Transverse speed of sound, Poisson's ratio and volume per atom for crystals of space group P4/mmm

We calculated the transverse speed of sound, Poisson's ratio and volume per atom for 15 crystals of space group P4/mmm with SevenNet-l3i5 in SevenNet, and the results are listed below. You do not need a calculation for the mean atomic mass: it comes straight from the formula.

```
crystal    transverse speed of sound (km/s)  mean atomic mass (u)  Poisson's ratio  volume per atom (Å³)
Cs2HgPBr6                             1.552                    98           0.2992                34.547
NbRhIr2                               2.360                   145           0.3604                15.127
GaNi5As                               2.403                    63           0.3668                12.337
V3Mo                                  2.437                    62           0.3932                14.118
Mg2TeSe                               2.596                    64           0.2664                23.787
MnFe6Co                               2.726                    56           0.2929                11.441
NbMoCN                                3.045                    54           0.3879                10.786
Ba2NbRuO6                             3.317                    56           0.2969                13.884
Ca6SiGeO2                             3.598                    37           0.2705                21.167
Ba2TiNbO6                             3.718                    51           0.2692                13.778
LaAl2BiO6                             3.836                    50           0.2719                11.014
CrW3O12                               3.984                    50           0.2552                14.095
Ca2TiRuO6                             4.025                    33           0.3179                11.893
Ca2ZrHfO6                             4.036                    45           0.2770                14.124
GaAlN2                                4.636                    31           0.2878                 9.122
```

The mean atomic mass and the transverse speed of sound tend to move in opposite directions: where the mean atomic mass is higher, the transverse speed of sound is mostly lower. The trend is not followed by CrW3O12 and Ca6SiGeO2. The mean atomic mass of CrW3O12 is higher (50 u, against 37 u for Ca6SiGeO2), while the transverse speed of sound of CrW3O12, at 3.984 km/s, is higher than the 3.598 km/s of Ca6SiGeO2.